Calculated density and Young's modulus for crystals of four elements

The values in the table are computed ones: the density and Young's modulus of 16 crystals of four elements, from PET-OMat-S runs in UPET 0.3.1.

| crystal | structure | density (g/cm³) | Young's modulus (GPa) |
|---|---|---|---|
| Co3PtSi2Sn2 | Pm | 8.975 | 140.53 |
| Al4Sb2AsP | Fmm2 | 3.671 | 86.98 |
| HfWCN | R3m | 14.388 | 390.74 |
| Al4In2P5N | Cm | 3.397 | 93.61 |
| AlGa3P3N | Pmm2 | 3.959 | 141.31 |
| MnFe6NiPt2 | P4mm | 11.352 | 166.95 |
| Ta2ReMoP4 | P3m1 | 10.556 | 302.29 |
| NbGaCu4O8 | I-4m2 | 5.328 | 86.65 |
| La2AlFeO6 | C2/m | 6.417 | 201.07 |
| TiPtRuW | P4mm | 14.039 | 163.34 |
| Ti3V2C2N3 | R3m | 5.474 | 388.18 |
| LaCoAuGe2 | I-4m2 | 9.227 | 125.66 |
| ZrHfTi2N2 | Cmmm | 7.708 | 227.13 |
| Al3GaSb2As2 | Fmm2 | 4.214 | 81.84 |
| Ga5Sb2As2P | R3m | 5.001 | 82.78 |
| LaFe2SbO6 | R3 | 6.101 | 119.71 |

A higher density is usually found in the crystals with a higher Young's modulus, although not in every case. Compare Ti3V2C2N3 with TiPtRuW. Although Ti3V2C2N3 has a higher Young's modulus (388.18 GPa versus 163.34 GPa), its density is lower (5.474 g/cm³ versus 14.039 g/cm³). Likewise, Al4In2P5N has a higher Young's modulus than Al3GaSb2As2 (93.61 GPa and 81.84 GPa), whereas its density, 3.397 g/cm³, is lower than the 4.214 g/cm³ of Al3GaSb2As2.